Comparison of elastic constant C11, density and lattice parameter a across crystals with the Heusler structure that contain tungsten

The values of elastic constant C11, density and lattice parameter a shown here for 8 crystals with the Heusler structure that contain tungsten come from PET-MAD-S 1.6 calculations carried out in UPET.

<table>
<tr><th>crystal</th><th>C11 (GPa)</th><th>density (g/cm³)</th><th>a (Å)</th></tr>
<tr><td>Ti2TaW</td><td>123.13</td><td>11.462</td><td>6.438</td></tr>
<tr><td>TaNb2W</td><td>191.15</td><td>13.054</td><td>6.543</td></tr>
<tr><td>RuWGe2</td><td>275.49</td><td>12.452</td><td>6.122</td></tr>
<tr><td>RuWMo2</td><td>291.08</td><td>12.954</td><td>6.253</td></tr>
<tr><td>NbWMo2</td><td>318.27</td><td>11.952</td><td>6.386</td></tr>
<tr><td>TaWMo2</td><td>335.55</td><td>14.189</td><td>6.387</td></tr>
<tr><td>PtWGe2</td><td>346.04</td><td>14.468</td><td>6.220</td></tr>
<tr><td>IrWGe2</td><td>346.08</td><td>14.894</td><td>6.149</td></tr>
</table>

Crystals with a higher density mostly show a higher elastic constant C11 as well, with some exceptions. This does not hold for TaNb2W and NbWMo2. The density of TaNb2W is higher (13.054 g/cm³ against 11.952 g/cm³), but its elastic constant C11 of 191.15 GPa is lower than the 318.27 GPa of NbWMo2. Averaged over the 3 entries that contain tantalum, the elastic constant C11 comes to 216.61 GPa, against 315.39 GPa for the remaining crystals.